**Computed minimum direct gaps of selected crystals that contain titanium**

The table lists the minimum direct gaps of 15 crystals that contain titanium, calculated with WC in FLEUR MaX-R8.1. Geometries were taken from a preceding r2SCAN relaxation. Unlike the other columns, the mean atomic mass follows from the chemical formula rather than from calculation.

```
crystal     structure  minimum direct gap (eV)  mean atomic mass (u)
HfTiO4           R-3m                     1.79                 48.39
Ba2ZrTiO6       Fm-3m                     2.34                 50.97
Rb2TiCl6        Fm-3m                     2.12                 47.94
TiSnO3           Imma                     0.63                 42.91
ZrTi3O8          P2/m                     2.01                 30.23
BaTiO3           Amm2                     2.66                 46.64
Ba2TiSnO6       Fm-3m                     2.94                 53.72
SrTi2PbO6      P4/mmm                     2.01                 48.65
HfTiSn2O6       Fm-3m                     1.73                 55.98
BaSr2Ti3O9     P4/mmm                     2.07                 40.01
TiO2         P4_2/nmc                     2.53                 26.62
BaTi2SnO6        Amm2                     2.02                 44.78
Sr2ZrTiO6        I4/m                     2.67                 41.03
ZrHf2TiO8          Cm                     3.07                 52.01
HfTi2Pb3O9       Cmmm                     2.11                 69.32
```

ZrHf2TiO8 has the largest minimum direct gap in the table (3.07 eV), and TiSnO3 has the smallest minimum direct gap (0.63 eV). Mean atomic mass and minimum direct gap show no systematic correlation here.